### Table of crystals that contain ruthenium with their computed mean nearest-neighbour distance and density

The table below lists 15 crystals that contain ruthenium with their mean nearest-neighbour distance and density. All of these values come from PET-OMat-S calculations run in UPET 0.3.1.

\begin{tabular}{lrrr}
\hline
crystal & structure & mean nearest-neighbour distance (Å) & density (g/cm³) \\
\hline
MgRuO3 & R-3 & 2.016 & 5.4 \\
Ti2RuC2N & P-3m1 & 2.139 & 6.6 \\
Co2PdRuSi8 & Pmmm & 2.344 & 5.4 \\
Ru3W3P2 & Pm & 2.461 & 13.1 \\
YRu2P2 & I4/mmm & 2.502 & 7.5 \\
CaRu2P2 & I4/mmm & 2.502 & 6.2 \\
Co2Ru & CdI2 type & 2.509 & 10.0 \\
Al4NiRhRu2 & R-3m & 2.547 & 7.5 \\
FeRu & Cmmm & 2.555 & 9.9 \\
Fe2Ni3Ru3 & Pmmm & 2.562 & 10.1 \\
Ru2ReSi & Heusler & 2.625 & 12.4 \\
SmRuSi & P4/nmm & 2.634 & 7.7 \\
Ni2RuPb & Heusler & 2.664 & 12.1 \\
Ti2Ta5Ru7 & P4/mmm & 2.703 & 13.0 \\
TaNbPtRu5 & Pmm2 & 2.746 & 13.5 \\
\hline
\end{tabular}

Roughly speaking, the crystals that have the larger mean nearest-neighbour distance are also the ones with the higher density, though there are exceptions. One pair that breaks the pattern is SmRuSi and Ru3W3P2. The mean nearest-neighbour distance of SmRuSi is 2.634 Å and that of Ru3W3P2 is 2.461 Å, yet the density of SmRuSi, 7.7 g/cm³, is lower than the 13.1 g/cm³ of Ru3W3P2. Take CaRu2P2 and Co2Ru, with mean nearest-neighbour distance values of 2.502 Å and 2.509 Å. Those are nearly the same, but the density comes out as 6.2 g/cm³ for CaRu2P2 and 10.0 g/cm³ for Co2Ru. If you scan the mean nearest-neighbour distance column, the top value belongs to TaNbPtRu5 with 2.746 Å and the bottom value to MgRuO3 with 2.016 Å.